# Crystals of four elements: calculated refractive index at 589 nm, band gap and volume per atom

This table gathers calculated values of the refractive index at 589 nm, band gap and volume per atom for 8 crystals of four elements. All of them come from PBEsol calculations run in VASP.

\begin{tabular}{lrrr}
\hline
crystal & refractive index at 589 nm & band gap (eV) & volume per atom (Å³) \\
\hline
GaCd2AgO4 (Ama2) & 2.01 & 0.00 & 14.82 \\
GaCd2AgO4 (I-4) & 2.06 & 0.00 & 14.83 \\
Co2CuPtO4 (P2/m) & 3.22 & 0.00 & 9.87 \\
BaSrBi2O6 (Cm) & 2.09 & 0.15 & 15.96 \\
MgBeGe2P4 (I-4) & 4.05 & 1.06 & 19.54 \\
Ba3AsPS8 (P3m1) & 2.78 & 1.06 & 25.16 \\
Sc2AlAg3O6 (C2/m) & 2.81 & 1.97 & 12.65 \\
Zn4SiGeO8 (I-4) & 2.04 & 2.29 & 11.73 \\
\hline
\end{tabular}

Within this set of crystals, the volume per atom does not depend on the refractive index at 589 nm in any evident manner. The crystals Ba3AsPS8 and Sc2AlAg3O6 have nearly the same refractive index at 589 nm (2.78 and 2.81) but clearly different values of volume per atom, 25.16 Å³ and 12.65 Å³ respectively. Of the crystals in the table, MgBeGe2P4 has the highest refractive index at 589 nm, at 4.05, and GaCd2AgO4 (Ama2) the lowest refractive index at 589 nm, at 2.01. As is common for PBEsol, the calculated band gaps are typically smaller than measured band gaps.